This table gathers 7 crystals of two elements and gives the minimum optical phonon frequency and longitudinal speed of sound of each, as Stillinger-Weber predicts them in LAMMPS.

```
crystal          min. optical phonon at Γ (cm⁻¹)  longitudinal speed of sound (km/s)
ZnTe (wurtzite)                               59                               3.719
ZnSe (wurtzite)                               77                               4.333
GaN (wurtzite)                               172                               7.568
HgTe (wurtzite)                               38                               2.759
CdSe (wurtzite)                               74                               4.074
HgSe (wurtzite)                               45                               3.050
HgTe (P6_422)                                 15                               2.662
```

The highest minimum optical phonon frequency belongs to GaN (172 cm⁻¹) and the lowest to HgTe (P6_422) (15 cm⁻¹). Every crystal holds the same place whether we sort the table by longitudinal speed of sound or by minimum optical phonon frequency.